For 13 crystals that contain tantalum we ran r2SCAN calculations in the unnamed code. The table shows the resulting density, formation energy and mean nearest-neighbour distance. The mean atomic mass in the table is not a calculated result. It follows directly from the formula.

| crystal | density (g/cm³) | formation energy (eV/atom) | mean atomic mass (u) | mean nearest-neighbour distance (Å) |
|---|---|---|---|---|
| Hf3TaSiGe (Aem2) | 12.499 | −0.6877 | 136 | 2.70 |
| TaWS8 (P422) | 5.579 | −0.4590 | 62 | 2.27 |
| TaNbC2 (P-3m1) | 10.488 | −0.3606 | 74 | 2.27 |
| TaNbP2O10 (P4mm) | 4.900 | −2.7410 | 35 | 1.60 |
| TaNb3Se8 (P2/m) | 6.721 | −0.7851 | 91 | 2.56 |
| Ta2Si3Ge (F222) | 8.795 | 0.2973 | 86 | 2.53 |
| ZrTaV4 (F-43m) | 8.428 | 0.0096 | 79 | 2.70 |
| ScTaO4 (Cmmm) | 6.758 | −3.4346 | 48 | 2.00 |
| Mg2TaAlO6 (Fm-3m) | 5.404 | −2.7043 | 35 | 2.02 |
| Ta3NbB4 (Pm-3m) | 11.664 | −0.7114 | 85 | 2.29 |
| TaVC2 (R3m) | 8.421 | −0.1307 | 64 | 1.99 |
| TiTaSi (P4/nmm) | 8.609 | −0.5463 | 86 | 2.60 |
| Ta3Co3SiGe2 (P-6) | 12.078 | −0.3729 | 99 | 2.43 |

Hf3TaSiGe comes out on top in density, at 12.499 g/cm³, while TaNbP2O10 sits at the bottom with 4.900 g/cm³. Crystals with a higher density tend to have a higher mean atomic mass as well, though not in every case.

An example that breaks the pattern: TaNbC2 (density 10.488 g/cm³, mean atomic mass 74 u) and TaNb3Se8 (density 6.721 g/cm³, mean atomic mass 91 u). Although the density of TaNbC2 is higher, its mean atomic mass is lower. TaNb3Se8 is less dense than TaNbC2 even though its atoms are heavier. The reason is that they take up more room: 22.470 Å³ per atom against 11.791 Å³. The density of TaNb3Se8 (6.721 g/cm³) is very close to that of ScTaO4 (6.758 g/cm³). Their mean atomic mass, 91 u and 48 u, is clearly different.